Computed change in volume per atom, maximum gap near the Fermi level and distance to the site's neighbours of point defects in crystals that contain gallium

The following table holds the change in volume per atom, maximum gap near the Fermi level and distance to the site's neighbours of 14 point defects in crystals that contain gallium. Each value was obtained from an r2SCAN calculation in the unnamed plane-wave code.

```
crystal,crystal structure,defect,change in volume (%),max. gap near the Fermi level (eV),mean distance to neighbours (Å)
Ga5InN6,P3m1,"O-doped, cell of 36 atoms",1.020,0.51,2.047
Mg2Al3GaO8,R-3m,"Ge-doped, cell of 28 atoms",2.930,3.53,2.051
AlGa2N3,Imm2,5.56% Sn,1.839,2.64,2.073
AlGa5N6,Cm,"In-doped, cell of 48 atoms",1.405,2.50,2.105
GaAlN2,R-3m,12.5% Ge,1.317,1.69,2.118
Ga2S3,Cc,"Cl-doped, cell of 30 atoms",1.672,1.65,2.340
GaCuSiO4,Cc,"Pb-doped, cell of 42 atoms",4.048,0.78,2.368
Al2Ga2As3P,P-4m2,"Si-doped, +0.5% biaxial strain in the (001) plane, cell of 32 atoms",-0.686,1.52,2.389
Al2Ga4AsP5,Pmm2,12.5% Cd,1.779,1.62,2.530
Al4Ga3P7,R3m,"Pb-doped, cell of 42 atoms",2.080,1.14,2.667
GaCuTe2,I-42d,10% Ge,0.813,0.42,2.759
Al3Ga2Sb5,C2,"Cd-doped, cell of 30 atoms",1.010,1.16,2.777
Ga2HgSe4,I-4,25% Bi,8.105,0.50,2.781
Ga2CuAgTe2Se2,C2,"I-doped, cell of 40 atoms",1.296,0.47,2.849
```

Of all crystals in the table, Ge-doped Mg2Al3GaO8 has the largest maximum gap near the Fermi level, at 3.53 eV. The smallest maximum gap near the Fermi level belongs to GaCuTe2 with 10% Ge, at 0.42 eV. As a rule, a larger maximum gap near the Fermi level goes with a smaller distance to the site's neighbours, though the rule need not hold for every pair. Cl-doped Ga2S3 and O-doped Ga5InN6 form an exception. The maximum gap near the Fermi level of Cl-doped Ga2S3 (1.65 eV) is larger than that of O-doped Ga5InN6 (0.51 eV). Even so, the distance to the site's neighbours of Cl-doped Ga2S3 (2.340 Å) is larger than that of O-doped Ga5InN6 (2.047 Å).